For 10 fluorine interstitials, we calculated the defect formation energy, maximum gap near the Fermi level and maximum shift of a host atom with PBE+D3(BJ), running VASP. Here is what came out.

| crystal | crystal structure | defect | defect formation energy (eV) | max. gap near the Fermi level (eV) | max. shift of a host atom (Å) |
|---|---|---|---|---|---|
| HfNCl | R-3m | F interstitial, cell of 25 atoms | 0.1 | 2.0 | 1.4 |
| PI3 | R-3 | F interstitial, cell of 33 atoms | -1.9 | 1.4 | 1.1 |
| WSe2 | P6_3/mmc | F interstitial, cell of 25 atoms | 0.1 | 0.9 | 1.0 |
| SnS2 | CdI2 type | F interstitial, cell of 28 atoms | -0.9 | 0.8 | 1.9 |
| WMoS4 | R3m | F interstitial, cell of 25 atoms | 0.1 | 0.8 | 0.2 |
| SbSeI | Pnma | F interstitial, cell of 25 atoms | -1.4 | 0.7 | 0.5 |
| Mo2SeS3 | P3m1 | F interstitial, cell of 25 atoms | -0.4 | 0.6 | 0.2 |
| HfSnSe4 | P-3m1 | F interstitial, cell of 25 atoms | -1.7 | 0.4 | 0.5 |
| Mo2Se3S | P3m1 | F interstitial, cell of 25 atoms | -0.3 | 0.4 | 1.0 |
| SnSe2 | CdI2 type | F interstitial, cell of 28 atoms | -1.5 | 0.3 | 1.7 |

Averaged over the 3 crystals that contain molybdenum, the maximum shift of a host atom is 0.5 Å. The other crystals average 1.2 Å. Put side by side, the maximum shift of a host atom and defect formation energy values show no clear pattern. Defects are taken as neutral throughout, and atoms are exchanged with the pure elements when computing their energies.